PW91 calculations in SIESTA gave the volume per atom and band gap listed here for 8 crystals of space group P3m1 that contain sulfur. The mean atomic mass follows directly from the formula.

\begin{tabular}{lrrr}
\hline
crystal & mean atomic mass (u) & volume per atom (Å³) & band gap (eV) \\
\hline
Mg4As2S & 39.9 & 28.092 & 0.000 \\
Hg3SeS2 & 124.1 & 28.256 & 0.000 \\
Hg6Te2SeS3 & 136.2 & 29.679 & 0.000 \\
CdHgS2 & 94.3 & 25.932 & 0.460 \\
ZnHgS2 & 82.5 & 23.064 & 0.661 \\
Zn2SeS & 60.4 & 21.632 & 1.513 \\
Mg2SeS & 39.9 & 25.453 & 2.747 \\
Mg3ZnS4 & 33.3 & 22.644 & 2.763 \\
\hline
\end{tabular}

The volume per atom ranges from 21.632 Å³ for Zn2SeS to 29.679 Å³ for Hg6Te2SeS3. Crystals with a larger volume per atom mostly have a smaller band gap. The trend fails for Mg2SeS against ZnHgS2. With the larger volume per atom (25.453 Å³ against 23.064 Å³), Mg2SeS has the larger band gap (2.747 eV against 0.661 eV). The 3 crystals that contain zinc average 22.447 Å³ in volume per atom, the others 27.482 Å³. PW91 usually gives band gaps smaller than those measured. Measured volumes are usually slightly smaller than those from PW91, so its densities are slightly too low.